Calculations with r2SCAN in the unnamed code gave the defect formation energy, outward shift of the neighbours and maximum gap near the Fermi level of 10 point defects in crystals that contain zinc, which the table reports.

```
crystal,crystal structure,defect,defect formation energy (eV),mean outward shift of neighbours (Å),max. gap near the Fermi level (eV)
MgZnO2,R3m,"Mg vacancy, cell of 27 atoms",9.024,0.22,2.307
Zn2Hg3Te4Se,R3m,"Zn vacancy (next to 3 Se and 1 Te), cell of 29 atoms",1.849,0.12,0.383
Mg2ZnCdO4,P4/mmm,"Cd-on-Zn antisite, cell of 32 atoms",0.584,0.11,1.014
Zn3Cd4SeS6,R3m,"Se-on-S antisite (site 1 of 6), cell of 42 atoms",0.259,0.09,1.226
MgZnCd2S4,P3m1,"S vacancy (next to 1 Mg and 3 Zn), cell of 31 atoms",4.275,-0.04,1.566
Zn2SeS,P3m1,"S vacancy (site 2 of 2), cell of 31 atoms",4.135,-0.09,1.966
ZnCdTe2,Cm,"Te vacancy (site 4 of 4), cell of 31 atoms",2.815,-0.11,1.722
Zn5CdTe6,Cm,"Te vacancy (site 5 of 6), cell of 23 atoms",2.997,-0.12,1.427
ZnHg2Te3,Cm,"Zn vacancy (site 2 of 2), cell of 23 atoms",2.106,-0.13,0.335
ZnCd3Te2S2,Cmm2,"Cd-on-Te antisite, cell of 32 atoms",2.189,-0.16,1.216
```

The table shows no clear relation between the maximum gap near the Fermi level and the outward shift of the neighbours. The outward shift of the neighbours is largest for the Mg vacancy in MgZnO2, at 0.22 Å, and smallest for the Cd-on-Te antisite in ZnCd3Te2S2, at −0.16 Å. The Se-on-S antisite in Zn3Cd4SeS6 and the Cd-on-Te antisite in ZnCd3Te2S2 have nearly the same maximum gap near the Fermi level (1.226 eV and 1.216 eV) but clearly different outward shifts of the neighbours (0.09 Å and −0.16 Å). Averaged over the 3 crystals that contain magnesium, the outward shift of the neighbours is 0.10 Å. For the remaining crystals it is −0.06 Å.